Point defects in crystals that contain nickel: calculated outward shift of the neighbours and defect formation energy

For 12 point defects in crystals that contain nickel, we calculated the outward shift of the neighbours and defect formation energy with MACE-MPA-0, using MACE 0.3.16. The results are collected in the table below.

```
crystal,crystal structure,defect,mean outward shift of neighbours (Å),defect formation energy (eV)
NiSi3P4,I-42m,"Ni-on-P antisite, cell of 32 atoms",-0.03,0.9
Ti4Ni3IrSi4,Pm,"Ni vacancy (site 1 of 3), cell of 23 atoms",-0.14,2.2
FeCoNi,P3m1,"Co-on-Fe antisite, cell of 27 atoms",-0.01,-0.1
ScNi2,cubic Laves,"Ni-on-Sc antisite, cell of 24 atoms",-0.05,-0.5
Ni6Pt2Si3Ge,Pm,"Pt vacancy (next to 7 Ni, 1 Pt and 5 Si), cell of 23 atoms",-0.06,1.3
TiAlNi2,Heusler,"Al-on-Ni antisite, cell of 32 atoms",0.08,1.0
CoNi3Si8,Pm-3m,"Ni vacancy, cell of 23 atoms",-0.08,2.5
CoNiSi4,P4/mmm,"Co vacancy, cell of 23 atoms",-0.04,3.1
TaNiSi,half-Heusler,"Ni-on-Ta antisite, cell of 24 atoms",0.06,0.7
NiS,NiAs type,"S vacancy, cell of 35 atoms",0.11,0.0
Ni7IrSi6Ge2,Pm,"Si-on-Ge antisite (next to 1 Ir, 5 Ni and 2 Si), cell of 32 atoms",-0.05,-0.5
NiCuPt,half-Heusler,"Ni vacancy, cell of 23 atoms",-0.16,0.6
```

Averaged over the 7 crystals that contain silicon, the defect formation energy is 1.5 eV. For the remaining crystals, the average is 0.2 eV. The data give no clear sign that the outward shift of the neighbours depends on the defect formation energy. The energies of the defects, which are neutral, are calculated for exchange of atoms with the pure elements.